In the table, 12 crystals that contain antimony are given with their density and volume per atom, which were obtained from PET-OMAD-S+D3(BJ) calculations in UPET 0.3.1. The mean atomic mass is derived from the formula of each crystal rather than calculated.

\begin{tabular}{lrrrr}
\hline
crystal & structure & density (g/cm³) & mean atomic mass (u) & volume per atom (Å³) \\
\hline
AlGa3B4Sb4N4 & P-6m2 & 5.3 & 51.4 & 16.009 \\
BSb & zinc blende & 6.4 & 66.3 & 17.320 \\
Al2BSb2As & I-4m2 & 4.7 & 63.9 & 22.430 \\
Al3SbAsP & Imm2 & 3.7 & 51.4 & 23.231 \\
Al2SbP & R3m & 3.6 & 51.7 & 23.748 \\
Al2SbAs & Ima2 & 4.1 & 62.7 & 25.115 \\
BiSbSe3 & R3m & 7.3 & 113.5 & 25.682 \\
AlInSbP & Pmm2 & 4.7 & 73.6 & 26.070 \\
In6SbAs3P2 & P31m & 5.6 & 91.4 & 27.272 \\
AlGa5Sb6 & P3m1 & 5.5 & 92.2 & 27.613 \\
InAlSb2 & Pmn2\_1 & 5.2 & 96.3 & 30.576 \\
AlIn3Sb4 & Pmm2 & 5.6 & 107.3 & 31.941 \\
\hline
\end{tabular}

Crystals with a higher density tend to have a higher mean atomic mass as well. BSb and InAlSb2 go against this. Although the density of BSb (6.4 g/cm³) is higher than that of InAlSb2 (5.2 g/cm³), a lower mean atomic mass is obtained for BSb: 66.3 u against 96.3 u. The lower density of InAlSb2 compared with BSb comes from the room its atoms take up: 30.576 Å³ per atom, against 17.320 Å³. Its atoms are heavier, but density is the mean atomic mass over the volume per atom, and here the difference in volume dominates. For AlGa3B4Sb4N4 and Al2BSb2As, too, the tendency does not hold. The density of AlGa3B4Sb4N4 is higher (5.3 g/cm³ against 4.7 g/cm³), but a mean atomic mass of 51.4 u is calculated for AlGa3B4Sb4N4, which is lower than the 63.9 u obtained for Al2BSb2As. Al2BSb2As is less dense than AlGa3B4Sb4N4 even though its atoms are heavier. This is because they take up more room, with a volume per atom of 22.430 Å³ against 16.009 Å³. Since density is the mean atomic mass divided by the volume per atom, the larger volume outweighs the heavier atoms. The 9 crystals that contain aluminium have a mean density of 4.7 g/cm³, the others one of 6.4 g/cm³.